### Crystals that contain magnesium compared by band gap and density

Below are calculated values of band gap and density for 11 crystals that contain magnesium. The calculations used PBE in GPAW 26.7.0.

| crystal | structure | band gap (eV) | density (g/cm³) |
|---|---|---|---|
| Mg3ZnSe4 | Cmmm | 0.44 | 4.592 |
| Li2MgSiGe2 | R3m | 0.00 | 3.053 |
| MgIr2Sn | Heusler | 0.00 | 13.620 |
| Mg2H3F | Imma | 4.41 | 1.850 |
| Mg3BiSb | C2/m | 0.00 | 4.881 |
| MgZn2HgTe4 | P-4m2 | 0.71 | 5.561 |
| MgCr2Se4 | spinel | 0.82 | 4.748 |
| BaMgC2O6 | R-3c | 4.53 | 3.671 |
| Li2Mg3As2S | P4/mmm | 0.00 | 3.067 |
| MgHfO3 | R-3 | 5.00 | 7.053 |
| MgAgSb | P4/nmm | 0.00 | 6.201 |

These data show no clear trend of density with band gap.